**Films that contain tin: mean nearest-neighbour distance, electron affinity and minimum direct gap**

The table below lists the mean nearest-neighbour distance, electron affinity and minimum direct gap of 18 films that contain tin, calculated with PBEsol in VASP.

| crystal | crystal structure | film | mean nearest-neighbour distance (Å) | electron affinity (eV) | minimum direct gap (eV) |
|---|---|---|---|---|---|
| GeSnO4(100) | Pmn2_1 | 7.7 Å | 1.902 | 6.18 | 0.5 |
| ZnSnO3(001) | C2/m | 22.6 Å | 1.972 | 6.11 | 1.7 |
| SnO2(110) | I4_1/amd | 5.7 Å | 1.976 | 5.25 | 2.0 |
| TiSnO4(100) | I-4m2 | 3.8 Å | 1.901 | 4.88 | 3.3 |
| SnS2(001) | Fd-3m | 5.2 Å | 2.472 | 4.61 | 1.4 |
| HfZn2SnO6(010) | P2_1/c | 8.0 Å | 1.956 | 4.56 | 2.0 |
| SrSnS3(010) | Pnma | 7.7 Å | 2.515 | 4.42 | 1.1 |
| ZnSnSb2(110) | I-42d | 4.4 Å | 2.655 | 4.33 | 0.8 |
| SnS(110) | Pnma | 3.8 Å | 2.603 | 4.29 | 1.0 |
| MgSnPbSe3(11-20) | P3m1 | 6.2 Å | 2.665 | 4.17 | 0.4 |
| SnPbSeS(11-20) | P3m1 | 6.2 Å | 2.621 | 4.13 | 0.9 |
| Sn2PbTe3(001) | – | 10 Å, Sn at the surface | 3.087 | 4.00 | 0.3 |
| SnSe(110) | – | 8 Å, Se at the surface | 2.772 | 3.95 | 0.7 |
| GeSnSb2Te3Se2(010) | Cm | 5.9 Å | 2.686 | 3.73 | 0.8 |
| SnPbTeSe(11-20) | R3m | 4.4 Å | 2.809 | 3.60 | 1.2 |
| Hf2Sn3O10(001) | – | 8 Å, Hf at the surface | 1.991 | 3.45 | 1.7 |
| Mg2Sn(111) | antifluorite | 7.8 Å | 2.859 | 3.11 | 1.1 |
| NaSnN(11-20) | P6_3mc | 8.3 Å | 2.188 | 2.85 | 0.6 |

- As a rule, though with some exceptions, the crystals with the larger mean nearest-neighbour distances have the smaller electron affinities.
- ZnSnSb2(110) goes against this trend. Its mean nearest-neighbour distance is larger than that of Hf2Sn3O10(001), 2.655 Å against 1.991 Å. Yet its electron affinity is larger, 4.33 eV against 3.45 eV.
- The electron affinity ranges from 2.85 eV for NaSnN(11-20) to 6.18 eV for GeSnO4(100).
- Although their mean nearest-neighbour distances are close (1.972 Å for ZnSnO3(001), 1.991 Å for Hf2Sn3O10(001)), the electron affinities of ZnSnO3(001) and Hf2Sn3O10(001) differ clearly: 6.11 eV against 3.45 eV.